# Table of Fermi velocity and density of states near the Fermi level for crystals of two elements

Calculated values of Fermi velocity and density of states near the Fermi level are tabulated for 8 crystals of two elements. The method is PBEsol and the program GPAW. The crystal structures had previously been relaxed with r2SCAN. Unlike the other columns, the mean atomic mass comes directly from the formula.

| crystal | structure | mean Fermi velocity (×10⁵ m/s) | DOS within 0.2 eV of the Fermi level (states/eV per atom) | mean atomic mass (u) |
|---|---|---|---|---|
| NbS | NiAs type | 5.3 | 0.67 | 62 |
| Li2Sn | antifluorite | 6.6 | 0.65 | 44 |
| Zn2Ge | antifluorite | 10.4 | 0.21 | 68 |
| ZnS | rock salt | 3.5 | 0.25 | 49 |
| GaSb | rock salt | 11.6 | 0.56 | 96 |
| Zr2S | CdI2 type | 3.4 | 0.45 | 72 |
| SnPb | P-6m2 | 4.0 | 0.20 | 163 |
| GaCo | CsCl type | 2.6 | 0.73 | 64 |

The density of states near the Fermi level and the Fermi velocity appear unrelated for these crystals.